The table below gives the volume per atom and formation energy of 14 crystals that contain cadmium, calculated with PBEsol+D3(BJ) in SIESTA. Unlike the other columns, the mean atomic mass is taken from the formula, not calculated.

| crystal | structure | mean atomic mass (u) | volume per atom (Å³) | formation energy (eV/atom) |
|---|---|---|---|---|
| HgCdTe2 | P3m1 | 142.05 | 33.502 | -0.119 |
| CdCu2SnSe4 | I-4 | 84.26 | 23.920 | -0.194 |
| Zn4CdSe3S2 | I-4m2 | 67.50 | 22.041 | -0.589 |
| Cd4SeS3 | Cm | 78.10 | 25.212 | -0.621 |
| MgCd4Se5 | I-4m2 | 86.88 | 27.502 | -0.629 |
| Mg5CdTe6 | Pm | 83.29 | 32.954 | -0.661 |
| MgCd3Se2S2 | R3m | 72.95 | 25.432 | -0.764 |
| Cd2BrCl3 | P-6m2 | 68.51 | 29.766 | -0.928 |
| NaCdHBr2 | Pmmm | 59.24 | 21.110 | -1.028 |
| Mg6Cd2SeS7 | Cm | 42.13 | 23.247 | -1.274 |
| Cd3Br4F2 | I4/mmm | 77.20 | 28.835 | -1.279 |
| NaCdCO3F | P-6m2 | 30.63 | 12.855 | -1.755 |
| Mg2ZnCdO4 | P3m1 | 36.30 | 12.759 | -2.001 |
| NaCdF3 | cubic perovskite | 38.48 | 16.350 | -2.319 |

In most cases, a crystal whose volume per atom is larger also has a higher mean atomic mass. Compare Cd2BrCl3 with CdCu2SnSe4: the volume per atom is 29.766 Å³ for Cd2BrCl3 and 23.920 Å³ for CdCu2SnSe4, so Cd2BrCl3 has the larger volume per atom. Its mean atomic mass, however, is lower, 68.51 u against 84.26 u.